Films that contain zinc: surface energy and mean nearest-neighbour distance

For 6 films that contain zinc, we calculated the surface energy and mean nearest-neighbour distance with PET-OMat-S in UPET, and the results are gathered in the table below.

```
crystal         crystal structure    film  surface energy (J/m²)  mean nearest-neighbour distance (Å)
ZnGeN2(100)                Pna2_1  13.6 Å                   1.53                                 1.88
MgZn2N2(11-20)              P-3m1   9.9 Å                   1.34                                 1.95
Zn5SeS4(11-20)                R3m   7.7 Å                   0.35                                 2.31
MgZnTe2(11-20)               P3m1   8.8 Å                   0.22                                 2.67
ZnBeTeS(010)                   Cm   7.7 Å                   0.22                                 2.23
Zn4TeS3(11-20)               P3m1   3.9 Å                   0.18                                 2.31
```

The highest surface energy in the table belongs to ZnGeN2(100) (1.53 J/m²). The lowest surface energy belongs to Zn4TeS3(11-20) (0.18 J/m²). Crystals with a higher surface energy mostly have a smaller mean nearest-neighbour distance, although this is a tendency rather than a strict rule. Not every pair follows this. Although Zn5SeS4(11-20) has a higher surface energy than ZnBeTeS(010) (0.35 J/m² against 0.22 J/m²), its mean nearest-neighbour distance is larger (2.31 Å against 2.23 Å). If we separate out the 3 crystals that contain tellurium, their surface energy averages 0.21 J/m². For the rest, the average is 1.07 J/m².